Calculated change in volume per atom and distance to the site's neighbours of point defects in crystals that contain indium

Calculations with MACE-MPA-0 in MACE give the change in volume per atom and distance to the site's neighbours of the 17 point defects in crystals that contain indium listed here.

| crystal | crystal structure | defect | change in volume (%) | mean distance to neighbours (Å) |
|---|---|---|---|---|
| InBP2 | R3m | 25% Zn | -4.80 | 2.38 |
| In2HgS4 | I4_1/amd | Si-doped, cell of 28 atoms | -2.80 | 2.40 |
| In4Sb3P | P-43m | Zn-doped, cell of 32 atoms | -1.60 | 2.63 |
| InAs | zinc blende | Al-doped, cell of 32 atoms | -1.53 | 2.52 |
| GaInP2 | Pmn2_1 | Fe-doped, cell of 32 atoms | -1.06 | 2.33 |
| Al2Ga2InP5 | Imm2 | 25% Si | -1.00 | 2.31 |
| ScIn3S6 | R3 | Ga-doped, cell of 40 atoms | -0.87 | 2.58 |
| In2Ni3Se2 | R-3m | S-doped, cell of 28 atoms | -0.79 | 2.17 |
| In2Ag9Au | P4/mmm | Cd-doped, cell of 24 atoms | -0.28 | 2.98 |
| Al2InP3 | Cmc2_1 | Sn-doped, cell of 36 atoms | -0.16 | 2.58 |
| GaInSbAs | P3m1 | 25% Sn | -0.12 | 2.74 |
| GaInAsP | Pmm2 | Al-doped, −1% biaxial strain in the (100) plane, cell of 32 atoms | -0.09 | 2.44 |
| ScInCu2O4 | C2/m | H-doped, −0.75% biaxial strain in the (001) plane, cell of 32 atoms | 0.11 | 1.57 |
| GaInAs2 | P-4m2 | 25% Sn | 0.31 | 2.69 |
| GaInSbP | P3m1 | Pb-doped, +2% biaxial strain in the (0001) plane, cell of 36 atoms | 0.55 | 2.93 |
| GaInO3 | P6_3/mmc | 16.7% Pb | 1.70 | 2.30 |
| In2O3 | R-3c | Si-doped, cell of 30 atoms | 10.97 | 2.14 |

In this table, the distance to the site's neighbours and the change in volume per atom show no clear relation to each other.